The table gives calculated values for 10 crystals that contain copper. It shows the effective electron mass, volume per atom and longitudinal speed of sound. We used GFN1-xTB in tblite for all of them.

| crystal | electron mass (mₑ) | volume per atom (Å³) | longitudinal speed of sound (km/s) |
|---|---|---|---|
| Cu2HgBr4 (I-42m) | 0.39 | 28.36 | 2.15 |
| CuAg3Br4 (P-43m) | 0.60 | 29.64 | 3.16 |
| Cu3AgBr4 (P-43m) | 0.43 | 26.09 | 3.48 |
| CuBr (zinc blende) | 0.32 | 24.50 | 3.70 |
| CuI (zinc blende) | 0.16 | 29.68 | 3.77 |
| Cu3AgCl4 (P-43m) | 0.55 | 22.26 | 4.10 |
| Cu4Br3Cl (Pm-3m) | 0.25 | 19.09 | 4.20 |
| Cu6BrCl5 (P31m) | 0.39 | 21.44 | 4.25 |
| CuCl (wurtzite) | 0.40 | 20.91 | 4.39 |
| Cu3BrCl2 (Immm) | 0.27 | 17.75 | 4.55 |

In most cases, a larger volume per atom goes with a lower longitudinal speed of sound. There may be exceptions. An exception is CuI. Its volume per atom is larger than that of Cu2HgBr4, at 29.68 Å³ against 28.36 Å³. Its longitudinal speed of sound is higher, though, at 3.77 km/s against 2.15 km/s. The mean longitudinal speed of sound is 4.30 km/s for the 5 crystals that contain chlorine. It is 3.25 km/s for the other crystals.